### Maximum atomic spin moment, Drude plasma energy and product of resistivity and mean free path of crystals of two elements

For 7 crystals of two elements I calculated the maximum atomic spin moment, Drude plasma energy and product of resistivity and mean free path with PBEsol, using VASP 6.6.1. The results are in the table.

| crystal | max. spin moment of an atom (μB) | Drude plasma energy (eV) | resistivity × mean free path (×10⁻¹⁶ Ω m²) |
|---|---|---|---|
| CoRu (P4/nmm) | 1.2 | 7.43 | 4.2 |
| CoRh3 (Cu3Au type) | 1.8 | 7.36 | 4.5 |
| Ni3Tc (Cu3Au type) | 0.7 | 5.32 | 5.0 |
| CoOs (WC type) | 0.7 | 6.77 | 5.3 |
| CrFe (P4/nmm) | 1.9 | 5.61 | 5.8 |
| FeNi2 (I4/mmm) | 2.5 | 6.16 | 6.8 |
| Fe3Si (Fm-3m) | 2.5 | 3.88 | 9.6 |

Taking only the 3 crystals that contain iron, I got a mean maximum atomic spin moment of 2.3 μB. The others gave a mean of 1.1 μB. There was a general tendency for a larger product of resistivity and mean free path to go with a larger maximum atomic spin moment. One exception was CoOs: its product of resistivity and mean free path was larger than that of CoRh3 (5.3 ×10⁻¹⁶ Ω m² against 4.5 ×10⁻¹⁶ Ω m²), yet its maximum atomic spin moment was smaller (0.7 μB against 1.8 μB).